The table below lists the Young's modulus, formation energy, bulk modulus and mean nearest-neighbour distance of 8 crystals that contain bismuth, calculated with PET-OMat-S+D3(BJ) in UPET 0.3.1.

```
crystal           Young's modulus (GPa)  formation energy (eV/atom)  bulk modulus (GPa)  mean nearest-neighbour distance (Å)
Sc2Bi2Te3S3 (Cm)                  59.10                     −0.9181                36.7                                2.724
Bi4SeS3Cl4 (Pm)                   24.64                     −0.8386                25.0                                2.744
InBi2SbS6 (Cm)                    42.65                     −0.4323                30.4                                2.578
InBi2SbSe6 (Cm)                   48.44                     −0.3884                37.3                                2.796
BiSbSe2S (Cm)                     46.39                     −0.3523                35.1                                2.770
Bi3TeSe2 (P-3m1)                  39.20                     −0.2577                38.5                                2.971
InBi2SbTe6 (Cm)                   40.80                     −0.2013                35.1                                3.019
BiSb3Te6 (R-3m)                   40.65                     −0.1511                33.7                                3.041
```

The largest mean nearest-neighbour distance in the table belongs to BiSb3Te6, at 3.041 Å, and the smallest to InBi2SbS6, at 2.578 Å. Sorting the table by formation energy shows the mean nearest-neighbour distance generally increasing as well, with some exceptions. InBi2SbS6 and Sc2Bi2Te3S3 go against this tendency. InBi2SbS6 has the higher formation energy (−0.4323 eV/atom against −0.9181 eV/atom), yet its mean nearest-neighbour distance is smaller (2.578 Å against 2.724 Å).